This brief records the mean nearest-neighbour distance and minimum direct gap calculated for 11 crystals that contain palladium. All values came from r2SCAN calculations run in GPAW.

| crystal | structure | mean nearest-neighbour distance (Å) | minimum direct gap (eV) |
|---|---|---|---|
| Li2PdH4 | I4/mmm | 1.80 | 2.4 |
| K2PdCl4 | P4/mmm | 2.58 | 1.8 |
| Rb2PdCl6 | Fm-3m | 2.60 | 1.5 |
| HfPdSi | half-Heusler | 2.62 | 1.8 |
| Ti4PdPt3Sn4 | P-43m | 2.66 | 0.8 |
| CsRbPdBr5Cl | Imm2 | 2.74 | 0.8 |
| HfPdSn | half-Heusler | 2.74 | 1.6 |
| Rb2PdBr6 | Fm-3m | 2.76 | 0.7 |
| Cs2PdBr4 | P4/mmm | 2.82 | 1.7 |
| BaPdTe | I4_1md | 2.99 | 0.5 |
| Cs2PdI6 | Fm-3m | 3.02 | 0.2 |

Where the mean nearest-neighbour distance was larger, the minimum direct gap was usually smaller. Against this, Cs2PdBr4 had a larger mean nearest-neighbour distance than Ti4PdPt3Sn4 (2.82 Å and 2.66 Å), while its minimum direct gap was larger (1.7 eV and 0.8 eV). Of all entries, Li2PdH4 gave the largest minimum direct gap (2.4 eV) and Cs2PdI6 the smallest (0.2 eV).